### Table of density of states near the Fermi level, mean nearest-neighbour distance and surface energy for films that contain molybdenum

We ran PBE calculations in Quantum ESPRESSO for 8 films that contain molybdenum, and the table gives their density of states near the Fermi level, mean nearest-neighbour distance and surface energy.

| crystal | crystal structure | film | DOS within 0.2 eV of the Fermi level (states/eV per atom) | mean nearest-neighbour distance (Å) | surface energy (J/m²) |
|---|---|---|---|---|---|
| MoN(110) | I4/mmm | 6.0 Å | 0.268 | 2.02 | 1.63 |
| Mo5As4(110) | I4/m | 20.5 Å | 0.554 | 2.54 | 0.96 |
| Mo6C5(110) | C2/m | 13.3 Å | 0.588 | 2.05 | 1.87 |
| CoMo2S4(100) | C2/m | 11.3 Å | 0.626 | 2.28 | 2.28 |
| WMo6(110) | C2/m | 13.0 Å | 0.769 | 2.64 | 3.03 |
| TiMo4(110) | I4/m | 5.0 Å | 0.965 | 2.53 | 3.11 |
| NbW2Mo(010) | Imm2 | 6.8 Å | 0.996 | 2.72 | 3.03 |
| Ti3MoN2(010) | Imm2 | 6.3 Å | 1.033 | 2.01 | 1.88 |

The density of states near the Fermi level ranges from 0.268 states/eV per atom for MoN(110) up to 1.033 states/eV per atom for Ti3MoN2(010). Crystals with a higher surface energy mostly have a higher density of states near the Fermi level as well.

WMo6(110) and Ti3MoN2(010) go against this. The surface energy is 3.03 J/m² for WMo6(110) and 1.88 J/m² for Ti3MoN2(010), while the density of states near the Fermi level is 0.769 states/eV per atom for WMo6(110) and 1.033 states/eV per atom for Ti3MoN2(010), so WMo6(110) has the lower density of states near the Fermi level despite its higher surface energy. With a surface energy of 1.87 J/m² for Mo6C5(110) and 1.88 J/m² for Ti3MoN2(010), the two are close in surface energy. Their densities of states near the Fermi level, 0.588 states/eV per atom and 1.033 states/eV per atom, are clearly apart.